Table of density, minimum direct gap and mean nearest-neighbour distance for crystals that contain carbon

This table gives density, minimum direct gap and mean nearest-neighbour distance for 14 crystals that contain carbon. None of these values are measured. They come from r2SCAN calculations carried out in VASP. Keep in mind that the mean atomic mass is taken from the formula and is not an outcome of the calculations.

| crystal | mean atomic mass (u) | density (g/cm³) | minimum direct gap (eV) | mean nearest-neighbour distance (Å) |
|---|---|---|---|---|
| LiCNO (R3m) | 12 | 1.918 | 5.5 | 1.435 |
| Li2MgC2O6 (R-3) | 14 | 2.652 | 5.9 | 1.485 |
| CuTeCN (P6_3mc) | 54 | 3.876 | 1.6 | 1.570 |
| SiC3 (R3m) | 16 | 3.284 | 3.5 | 1.646 |
| Mg2C3 (Pnnm) | 17 | 2.253 | 3.0 | 1.670 |
| KZnCO3F (P-6m2) | 26 | 3.495 | 2.1 | 1.682 |
| CaC2 (C2/c) | 21 | 2.196 | 3.0 | 1.692 |
| LiC (Immm) | 9 | 1.357 | 4.0 | 1.725 |
| Si2GeC5 (Cm) | 24 | 4.128 | 2.0 | 1.745 |
| K2CO3 (C2/c) | 23 | 2.466 | 4.6 | 1.774 |
| TiSi7C8 (P3m1) | 21 | 3.313 | 1.4 | 1.894 |
| Rb2PdC2 (P-3m1) | 60 | 3.776 | 1.7 | 2.167 |
| HfC (zinc blende) | 95 | 9.996 | 0.6 | 2.174 |
| Ca2C (antifluorite) | 31 | 2.482 | 0.4 | 2.716 |

Of all the crystals listed, Li2MgC2O6 has the largest minimum direct gap, at 5.9 eV. The smallest value belongs to Ca2C, at 0.4 eV. Crystals with a larger minimum direct gap mostly have a lower mean atomic mass, though this is a tendency and not a strict rule.

The trend does not hold for KZnCO3F and TiSi7C8. The minimum direct gap is 2.1 eV for KZnCO3F and 1.4 eV for TiSi7C8, while the mean atomic mass is 26 u and 21 u respectively, so the mean atomic mass of KZnCO3F is higher. Of the crystals in the table, 3 contain lithium. Their mean minimum direct gap is 5.1 eV, while the others average 2.2 eV.